# Values of volume per atom, formation energy and maximum atomic spin moment for a set of crystals of space group Pbam

Below are the volume per atom, formation energy and maximum atomic spin moment of 12 crystals of space group Pbam. None of these numbers comes from experiment. They were all calculated in VASP at the PBE level. Expect PBE to give volumes slightly above measurement. The densities will be slightly below.

```
crystal       volume per atom (Å³)  formation energy (eV/atom)  max. spin moment of an atom (μB)
Ca5Mn2Sb6                     29.4                       -0.63                               3.7
Ca5Fe2As6                     23.7                       -0.77                               2.8
Ca5Fe2Sb6                     28.8                       -0.57                               2.8
Li4V2Ga                       18.4                        0.32                               2.1
Lu5In4Fe2                     22.5                       -0.30                               1.6
Sc5In4Fe2                     20.2                       -0.33                               1.5
Sc5In4Co2                     20.0                       -0.46                               0.0
Li2Ni2RhC2                     9.7                        0.18                               0.0
Lu5In4Co2                     22.1                       -0.43                               0.0
Ti4Ga2Ni7                     13.1                       -0.39                               0.0
In2Ni5As                      13.8                       -0.10                               0.0
La5In2Ni2Ag2                  26.0                       -0.39                               0.0
```

For Li4V2Ga the formation energy is 0.32 eV/atom. No crystal in the table goes above that. For Ca5Fe2As6 it is -0.77 eV/atom, and none goes below. Now compare formation energy and volume per atom. Crystals with a higher formation energy mostly have a smaller volume per atom. This is a tendency, not a strict rule. Here is a case that breaks the rule. Lu5In4Fe2 has a formation energy of -0.30 eV/atom, Sc5In4Co2 one of -0.46 eV/atom. So the formation energy is higher for Lu5In4Fe2. Its volume per atom is 22.5 Å³, though, and that is larger than 20.0 Å³ for Sc5In4Co2. Split the table in two. The 3 crystals that contain calcium have a mean formation energy of -0.66 eV/atom. The others have a mean of -0.21 eV/atom.